Calculated median optical transition energy, refractive index at 589 nm and band gap of crystals that contain silicon

The data cover 9 crystals that contain silicon. Their median optical transition energy, refractive index at 589 nm and band gap were computed in GPAW 26.7.0 at the PBEsol level. Unlike the other columns, the mean atomic mass is fixed by the formula.

| crystal | structure | median optical transition energy (eV) | refractive index at 589 nm | band gap (eV) | mean atomic mass (u) |
|---|---|---|---|---|---|
| CdCu2SiTe4 | Ama2 | 2.85 | 3.65 | 0.22 | 97.25 |
| Cu2SiSe3 | Cc | 3.07 | 3.53 | 0.29 | 65.35 |
| CdCu2SiSe4 | I-42m | 3.64 | 3.31 | 0.33 | 72.93 |
| CaAg2SiS4 | I222 | 5.03 | 3.27 | 0.36 | 51.52 |
| CdCu2SiTe4 | I-42m | 3.08 | 3.58 | 0.39 | 97.25 |
| CaAgAuSiS4 | C2 | 4.98 | 3.23 | 0.49 | 62.66 |
| CaAu2SiS4 | I222 | 5.02 | 3.19 | 0.88 | 73.79 |
| Si2PN3 | P2_1 | 5.90 | 3.22 | 1.82 | 21.53 |
| ZnSiO3 | R3c | 11.30 | 2.03 | 3.69 | 28.29 |

Among these crystals, the median optical transition energy is highest for ZnSiO3 (11.30 eV). It is lowest for CdCu2SiTe4 (Ama2) (2.85 eV). The refractive index at 589 nm mostly falls as the median optical transition energy rises. Crystals with a higher median optical transition energy usually show a lower refractive index at 589 nm. Against the trend, the refractive index at 589 nm of CaAg2SiS4 is higher than that of CaAgAuSiS4, at 3.27 against 3.23. This holds although the median optical transition energy of CaAg2SiS4 is higher, at 5.03 eV against 4.98 eV. A mean median optical transition energy of 3.16 eV holds for the 4 crystals that contain copper. The remaining crystals give a mean of 6.45 eV.